The table below lists the volume per atom and density of states near the Fermi level of 13 crystals of space group P4/mmm. All values were calculated with PW91 in VASP.

```
crystal  volume per atom (Å³)  DOS within 0.2 eV of the Fermi level (states/eV per atom)
NbRu                   16.143                                                       1.24
MnAl2Co                12.120                                                       0.66
TiAlCo2                12.368                                                       0.66
WMo3                   15.896                                                       0.55
GaInBi2                28.140                                                       0.54
PbBi                   32.229                                                       0.54
NiCuHg2                16.383                                                       0.51
HfTiN2                 10.785                                                       0.42
Al2Pt                  17.901                                                       0.42
NaBi                   29.200                                                       0.40
Al2Ru                  16.978                                                       0.36
ZnNiCu2                12.077                                                       0.29
CdPbSe2                26.899                                                       0.17
```

The density of states near the Fermi level ranges from 0.17 states/eV per atom for CdPbSe2 to 1.24 states/eV per atom for NbRu. Within this set, knowing the volume per atom of a crystal says little about its density of states near the Fermi level. Similar volumes per atom need not mean similar densities of states near the Fermi level. For NbRu and WMo3 the volume per atom is 16.143 Å³ and 15.896 Å³, while the density of states near the Fermi level is 1.24 states/eV per atom and 0.55 states/eV per atom.